Table of band gap on the k-point mesh, maximum atomic spin moment, volume per atom and formation energy: crystals of three elements

This table collects 13 crystals of three elements. Their band gap on the k-point mesh, maximum atomic spin moment, volume per atom and formation energy were calculated with VASP at the PBE+U level. Zero stands for any gap under 0.1 eV.

```
crystal,gap on the k-point mesh (eV),max. spin moment of an atom (μB),volume per atom (Å³),formation energy (eV/atom)
Ni3BiF12 (Im-3m),0.00,1.72,15.9,-2.07
VAg4F7 (Cm),0.72,1.89,19.1,-1.85
Cs2VF5 (Cmcm),2.53,1.89,22.1,-3.13
NaCoF3 (Pnma),3.44,2.77,12.2,-2.63
CoPb2F6 (Cmce),2.88,2.78,16.4,-2.54
VCr2O5 (Cmcm),1.23,2.95,11.5,-2.36
Rb2Fe6O7 (Pnnm),1.47,3.70,14.6,-1.46
MgMn8O13 (R-3),0.00,4.17,11.3,-1.90
VFeO4 (Cmcm),2.31,4.31,12.5,-2.07
Mn2SeO4 (Fddd),0.73,4.61,13.3,-1.42
Mn2Se3O8 (C2/c),2.99,4.63,16.7,-1.55
Eu2FeC4 (Ibam),0.00,6.67,15.4,0.08
GdMn4P12 (Im-3),0.00,6.95,14.7,-0.48
```

At the upper end of the maximum atomic spin moment range is GdMn4P12, with 6.95 μB. At the lower end is Ni3BiF12, with 1.72 μB. Crystals with a larger maximum atomic spin moment tend to have a higher formation energy as well, though not in every case. An example that goes the other way: the maximum atomic spin moment of VCr2O5 (2.95 μB) is larger than that of VAg4F7 (1.89 μB), and still VCr2O5 has a lower formation energy, -2.36 eV/atom compared with -1.85 eV/atom.